# Computed values of minimum optical phonon frequency, elastic constant C13 and maximum zone-centre phonon frequency without LO shift for crystals that contain germanium

Listed below are 9 crystals that contain germanium with their minimum optical phonon frequency, elastic constant C13 and maximum zone-centre phonon frequency without LO shift, as computed with PBEsol in SIESTA.

| crystal | structure | min. optical phonon at Γ (cm⁻¹) | C13 (GPa) | max. phonon at Γ, no LO shift (cm⁻¹) |
|---|---|---|---|---|
| Ge2TeSe | P4/mmm | -113.37 | -1 | 83 |
| Ge2SeS | P4/mmm | -107.69 | 2 | 125 |
| NaGe2 | CdI2 type | 122.84 | 16 | 245 |
| Li2AlGaGe2 | R3m | 73.58 | 23 | 378 |
| Si2Ge3Sn3 | P3m1 | 35.84 | 27 | 434 |
| SiGeSn2 | P3m1 | 36.41 | 33 | 324 |
| MgGeN2 | P3m1 | 150.10 | 61 | 800 |
| WSiGe | I4mm | 194.62 | 100 | 373 |
| WGe | WC type | 212.17 | 196 | 274 |

The minimum optical phonon frequency and the elastic constant C13 tend to increase together across the table. Contrary to this tendency, the elastic constant C13 of NaGe2 (16 GPa) is lower than that of Si2Ge3Sn3 (27 GPa), even though the minimum optical phonon frequency of NaGe2 (122.84 cm⁻¹) is higher than that of Si2Ge3Sn3 (35.84 cm⁻¹). The highest and lowest values of the elastic constant C13 are those of WGe (196 GPa) and Ge2TeSe (-1 GPa).

Where a phonon frequency in the table is negative, the frequency is imaginary. This signifies that the structure is not stable in the form shown.